Calculated ionisation energy and band gap for films that contain carbon

The table below contains 9 films that contain carbon. For each of them it gives the ionisation energy and band gap, which were calculated with LDA using VASP. All crystal structures in this set come from an earlier relaxation with r2SCAN.

| crystal | crystal structure | film | ionisation energy (eV) | band gap (eV) |
|---|---|---|---|---|
| CO2(100) | P4_12_12 | 4.0 Å | 8.273 | 4.64 |
| BaMgC2O6(11-20) | R-3m | 10.1 Å | 6.823 | 3.73 |
| KCSN(010) | Pbcm | 16.4 Å | 6.161 | 3.99 |
| Li2CN2(100) | I4/mmm | 3.7 Å | 5.192 | 3.59 |
| Si3Ge2C(11-20) | P3m1 | 3.6 Å | 5.156 | 0.61 |
| Na5LiC6(010) | Imm2 | 18.2 Å | 4.938 | 3.18 |
| LaCO(010) | C2/m | 7.9 Å | 4.824 | 2.71 |
| GeSiC2(100) | P-4m2 | 11.0 Å, H-capped | 4.818 | 1.82 |
| Na2PtC2(11-20) | P-3m1 | 4.5 Å | 3.129 | 0.75 |

Of all crystals in the table, CO2(100) has the highest ionisation energy (8.273 eV) and Na2PtC2(11-20) the lowest (3.129 eV). In most cases, a crystal whose band gap is larger also has an ionisation energy that is higher, although there are exceptions. LaCO(010) and Si3Ge2C(11-20) go against this tendency. The band gap of LaCO(010) (2.71 eV) is larger than that of Si3Ge2C(11-20) (0.61 eV), yet its ionisation energy (4.824 eV) is lower than the ionisation energy of Si3Ge2C(11-20) (5.156 eV). The 3 crystals that contain oxygen have a mean ionisation energy of 6.640 eV, and the others one of 4.899 eV.